Calculations with LDA in the unnamed code give the band gaps of 15 crystals of three elements. The table collects the results. Unlike the other columns, the mean atomic mass requires no calculation. The formula determines it.

| crystal | band gap (eV) | mean atomic mass (u) |
|---|---|---|
| RbCaF3 (cubic perovskite) | 6.6 | 37 |
| AlPO4 (P6_3mc) | 5.3 | 20 |
| LaNbO4 (I4_1/a) | 4.1 | 49 |
| SrMoO4 (I4_1/a) | 3.7 | 41 |
| SrZrO3 (Imma) | 3.6 | 45 |
| MgGeN2 (Pna2_1) | 3.0 | 31 |
| BiVO4 (I4_1/amd) | 2.4 | 54 |
| SrTiO3 (I4/mcm) | 2.0 | 37 |
| Tl4HgI6 (P4/mnc) | 1.2 | 162 |
| LaNi2Ge2 (I4/mmm) | 0.0 | 80 |
| ScCo2Si2 (I4/mmm) | 0.0 | 44 |
| CaPd2As2 (I4/mmm) | 0.0 | 81 |
| YCo2Ge2 (I4/mmm) | 0.0 | 70 |
| Co3Sn2S2 (R-3m) | 0.0 | 68 |
| BaAg2As2 (I4/mmm) | 0.0 | 101 |

The mean atomic mass and the band gap tend to move in opposite directions. Where the mean atomic mass is higher, the band gap is mostly smaller. Compare LaNbO4 and SrTiO3. The mean atomic mass of LaNbO4 is higher, at 49 u against 37 u. Yet its band gap is larger: 4.1 eV against 2.0 eV. The mean band gap is 0.0 eV among the 3 crystals that contain cobalt. It is 2.7 eV among all other entries. Calculated with LDA, band gaps are usually too small relative to measurement.